Table of crystals of four elements: effective hole mass, minimum direct gap and effective electron mass

With RPBE in GPAW, the effective hole mass, minimum direct gap and effective electron mass were calculated for 8 crystals of four elements. The results are listed in the table. The mean atomic mass is not a result of the calculations. It follows from the formula. The calculations leave open whether all of these crystals can be made. Some are known only on paper.

| crystal | hole mass (mₑ) | minimum direct gap (eV) | electron mass (mₑ) | mean atomic mass (u) |
|---|---|---|---|---|
| Al2InSbAs2 (I-4m2) | 0.1 | 0.5 | 0.050 | 73.40 |
| AlGa2As2P (Imm2) | 0.2 | 1.0 | 0.067 | 57.87 |
| Zn3TeSeS (P3m1) | 0.2 | 0.4 | 0.102 | 72.46 |
| Al2InSbP2 (I-4m2) | 0.2 | 0.9 | 0.132 | 58.75 |
| LuYGaN3 (Imm2) | 0.4 | 1.3 | 0.343 | 62.60 |
| MgPbTeSe (P3m1) | 0.5 | 2.0 | 0.417 | 109.52 |
| LaLuAl2O6 (Fm-3m) | 0.8 | 3.3 | 0.534 | 46.38 |
| LaScAl2O6 (Fm-3m) | 0.7 | 1.7 | 0.821 | 33.38 |

The minimum direct gap ranges from 0.4 eV for Zn3TeSeS to 3.3 eV for LaLuAl2O6. In most cases, a larger effective hole mass goes with a larger minimum direct gap. Exceptions may occur. One exception is Zn3TeSeS compared with Al2InSbAs2: Zn3TeSeS has the larger effective hole mass of the two (0.2 mₑ against 0.1 mₑ), yet its minimum direct gap is smaller (0.4 eV against 0.5 eV).